This table covers density and volume per atom for 16 crystals of space group C2/c. The numbers come from calculations. They were run in VASP with PBEsol. The mean atomic mass is known from the formula alone. The calculations do not produce it.

```
crystal	density (g/cm³)	mean atomic mass (u)	volume per atom (Å³)
TaW2Mo	16.706	161.15	16.02
Al2AuBi2	9.501	133.78	23.38
PtAs2	9.749	114.97	19.58
In2CuSn2	7.703	106.12	22.88
PdAs2	7.342	85.42	19.32
NiAs2	6.766	69.51	17.06
YWN3	7.048	62.95	14.83
AlIn2N3	7.342	49.77	11.26
Sr2ScTaO6	6.354	49.71	12.99
ScTaO4	7.353	48.32	10.91
Al5Cu6	5.473	46.93	14.24
K2HfF6	4.836	41.19	14.14
YSc2N3	4.986	36.81	12.26
YScAlN3	4.904	33.81	11.45
V3O5	4.851	29.10	9.96
CaCoSi2O6	3.824	25.12	10.91
```

The volume per atom tends to follow the mean atomic mass. Crystals whose mean atomic mass is higher mostly have a volume per atom that is larger. An exception is AlIn2N3 compared with K2HfF6. Its mean atomic mass is higher: 49.77 u versus 41.19 u. Its volume per atom is smaller: 11.26 Å³ versus 14.14 Å³. Consider the crystals that contain oxygen. There are 4 of them. On average their volume per atom is 11.19 Å³, against 16.37 Å³ for the others. Consider NiAs2 17.06 Å³, PdAs2 19.32 Å³, PtAs2 19.58 Å³. One element is replaced by the next in its group. The volume per atom goes up each time. Al2AuBi2 has the largest volume per atom in the table, at 23.38 Å³. V3O5 has the smallest, at 9.96 Å³.